Here are 9 selenium-doped crystals with their substitution energy, gap between filled and empty levels and distance to the site's neighbours. The values come from HSE06 calculations run in the unnamed plane-wave code.

```
crystal	crystal structure	defect	substitution energy (eV)	gap between filled and empty levels (eV)	mean distance to neighbours (Å)
SiO2	P4_12_12	Se-doped, cell of 24 atoms	8.6	5.393	1.81
BeSiN2	Pna2_1	Se-doped, cell of 64 atoms	7.2	2.117	2.15
Ge3N4	P6_3/m	Se-doped, cell of 42 atoms	5.9	2.278	1.97
GeO2	Pbcn	Se-doped, cell of 24 atoms	5.3	3.290	1.99
ZnO	rock salt	Se-doped, cell of 54 atoms	4.2	2.083	2.37
YGaO3	P6_3cm	Se-doped, cell of 30 atoms	4.2	3.548	2.28
InAs	zinc blende	Se-doped, cell of 32 atoms	3.5	0.000	2.68
InCuO2	R-3m	Se-doped, cell of 28 atoms	3.1	1.690	2.11
BaBiO3	R-3	Se-doped, cell of 30 atoms	2.6	1.067	2.73
```

Crystals with a higher substitution energy mostly have a smaller distance to the site's neighbours, though not in every case. Compare Se-doped ZnO and Se-doped InCuO2: Se-doped ZnO has a substitution energy of 4.2 eV and Se-doped InCuO2 one of 3.1 eV, so Se-doped ZnO has the higher substitution energy. Its distance to the site's neighbours is larger, though: 2.37 Å for Se-doped ZnO, 2.11 Å for Se-doped InCuO2. The largest distance to the site's neighbours belongs to Se-doped BaBiO3 (2.73 Å), the smallest to Se-doped SiO2 (1.81 Å).

Note on the defects: they are neutral, and atoms are exchanged with the pure elements in the energies.